Calculated entropy at 298 K and volume per atom of crystals of space group Pm-3m

The entropy at 298 K and volume per atom given here for 9 crystals of space group Pm-3m are calculated values, obtained with PET-OMAD-S in UPET 0.3.1.

```
crystal   entropy at 298 K (J/(K·mol of atoms))  volume per atom (Å³)
Rb3KBr4                                    53.4                38.980
K4H3Cl                                     32.1                25.860
Sr3CaSe4                                   40.0                28.723
Ba4TeS3                                    44.4                34.726
Li8Se3S                                    24.2                16.871
Ti3CdC                                     24.3                14.681
Ca3PbSe4                                   39.6                26.224
Sc3TlC                                     28.2                18.207
ZrHf3C4                                    19.9                12.367
```

As a rule, crystals whose volume per atom is larger also have a higher entropy at 298 K. The tendency is not followed by Li8Se3S and Ti3CdC. Although the volume per atom of Li8Se3S is larger (16.871 Å³ against 14.681 Å³), its entropy at 298 K is lower than that of Ti3CdC (24.2 J/(K·mol of atoms) against 24.3 J/(K·mol of atoms)). The highest entropy at 298 K in the table is found for Rb3KBr4 (53.4 J/(K·mol of atoms)), the lowest for ZrHf3C4 (19.9 J/(K·mol of atoms)).